This table gives calculated maximum zone-centre phonon frequency without LO shift and minimum optical phonon frequency for 9 crystals of space group Immm that contain ruthenium. The calculations used PET-OMat-S and were run in UPET 0.3.1.

| crystal | max. phonon at Γ, no LO shift (cm⁻¹) | min. optical phonon at Γ (cm⁻¹) |
|---|---|---|
| MnNi5PtRu | 257.46 | 91.88 |
| AlRu3 | 390.07 | 17.57 |
| Pt4Ru | 179.56 | 74.21 |
| Ru2MoSi6 | 421.46 | 100.84 |
| Ni2RuSi6 | 373.69 | 109.57 |
| NiRu3 | 303.32 | -108.25 |
| Co2RuSi6 | 358.22 | 90.69 |
| NiRu2 | 239.82 | 161.98 |
| Ni4RuSi10 | 388.13 | 81.59 |

At 161.98 cm⁻¹, NiRu2 has the highest minimum optical phonon frequency in the table, and NiRu3, at -108.25 cm⁻¹, has the lowest. The minimum optical phonon frequency and the maximum zone-centre phonon frequency without LO shift of these crystals show no evident connection. In terms of minimum optical phonon frequency, MnNi5PtRu (91.88 cm⁻¹) and Co2RuSi6 (90.69 cm⁻¹) are almost indistinguishable. Their maximum zone-centre phonon frequency without LO shift, however, is 257.46 cm⁻¹ and 358.22 cm⁻¹ respectively. In the table of phonon frequencies, a negative value denotes an imaginary frequency, which indicates that the structure is not stable in this form.